Here are 11 films with (010) faces that contain oxygen with their band gap and ionisation energy. Every value comes from a PBEsol calculation run in the unnamed code.

```
crystal         crystal structure    film  band gap (eV)  ionisation energy (eV)
TiGeO4(010)                  Cmmm   6.4 Å            1.8                   7.878
SiGeO4(010)                  Cmmm  15.3 Å            2.3                   7.700
PbO2(010)                    Pbcn   5.9 Å            0.5                   7.395
HfSiO4(010)                  Cmmm  13.0 Å            1.5                   7.251
NbGaO4(010)                  Cmmm  13.4 Å            1.9                   7.226
NbAlO4(010)                  Pbcn  16.9 Å            2.7                   6.826
TaNbO5(010)                P2_1/m   3.8 Å            2.8                   6.768
In2O3(010)                   Pbcn   5.5 Å            0.7                   6.344
In4Te3O3(010)                  Cm   8.3 Å            0.8                   5.490
Ba2LaTaO6(010)               C2/m   9.1 Å            2.2                   5.088
MgVO3(010)                   Cmcm  10.1 Å            0.8                   4.454
```

Knowing the ionisation energy of a crystal here tells you little about its band gap. TiGeO4(010) has the highest ionisation energy in the table, at 7.878 eV, and MgVO3(010) the lowest, at 4.454 eV.